# Table of density and volume per atom for crystals of space group P-3m1

For 9 crystals of space group P-3m1, we calculated the density and volume per atom with PBE in VASP 6.6.1, and the results are gathered in the table below. The mean atomic mass is simply worked out from the formula, so it is not a result of the calculations.

| crystal | density (g/cm³) | volume per atom (Å³) | mean atomic mass (u) |
|---|---|---|---|
| Tm2GeF2 | 8.1 | 18.32 | 89.70 |
| Sn3Sb2 | 6.3 | 31.48 | 119.93 |
| Al2Cu3 | 5.9 | 13.78 | 48.92 |
| Ga3Sb | 5.8 | 23.64 | 82.73 |
| TiGeSe4 | 4.8 | 25.22 | 72.73 |
| ScB2N3 | 4.1 | 7.39 | 18.10 |
| LiMg2Sn2 | 3.9 | 25.03 | 58.59 |
| Sc3BP2 | 3.3 | 17.54 | 34.60 |
| K3ErC2 | 2.8 | 30.04 | 51.43 |

The density ranges from 2.8 g/cm³ for K3ErC2 up to 8.1 g/cm³ for Tm2GeF2. Crystals with a higher mean atomic mass mostly have a higher density as well, although this is a tendency rather than a strict rule. Compare K3ErC2 with ScB2N3. Although the mean atomic mass of K3ErC2 (51.43 u) is higher than that of ScB2N3 (18.10 u), the density of K3ErC2 (2.8 g/cm³) is lower than that of ScB2N3 (4.1 g/cm³). Why is K3ErC2 less dense than ScB2N3 when its atoms are heavier? Density is the mean atomic mass over the volume per atom, and the volume per atom of K3ErC2 is 30.04 Å³, against 7.39 Å³ for ScB2N3. The larger volume fully accounts for the lower density.